For 12 crystals of three elements, the lattice thermal conductivity at 300 K and band gap given here come from PBEsol calculations run in VASP 6.6.1. The mean atomic mass is not a calculated result but follows from the formula.

```
crystal            lattice thermal conductivity at 300 K (W/(m K))  band gap (eV)  mean atomic mass (u)
Sr2AsI (R-3m)                                                 1.54          1.331                    94
BaPdTe (I4_1md)                                               2.22          0.340                   124
KYTe2 (R-3m)                                                  2.87          1.129                    96
In2CdSe4 (I-4)                                                3.38          0.851                    94
AlPS4 (I-4)                                                   5.86          2.151                    31
NaBeSb (P6_3/mmc)                                             6.61          0.852                    51
SrMg2N2 (P-3m1)                                               9.66          1.808                    33
Al2GaN3 (P4/nmm)                                             19.87          2.301                    28
LaSc3N4 (P-43m)                                              22.34          2.071                    41
Al2GaSb3 (I-4m2)                                             29.96          0.681                    81
MgBe2N2 (P-3m1)                                              40.25          4.013                    14
Al3InN4 (Pmm2)                                               80.55          1.938                    31
```

The lattice thermal conductivity at 300 K of Al3InN4, 80.55 W/(m K), is the highest lattice thermal conductivity at 300 K listed, while that of Sr2AsI, 1.54 W/(m K), is the lowest lattice thermal conductivity at 300 K. The lattice thermal conductivity at 300 K tends to run against the mean atomic mass: a higher mean atomic mass usually comes with a lower lattice thermal conductivity at 300 K. Al2GaSb3 and AlPS4 go against this tendency: Al2GaSb3 has the higher mean atomic mass (81 u against 31 u), yet its lattice thermal conductivity at 300 K is higher (29.96 W/(m K) against 5.86 W/(m K)).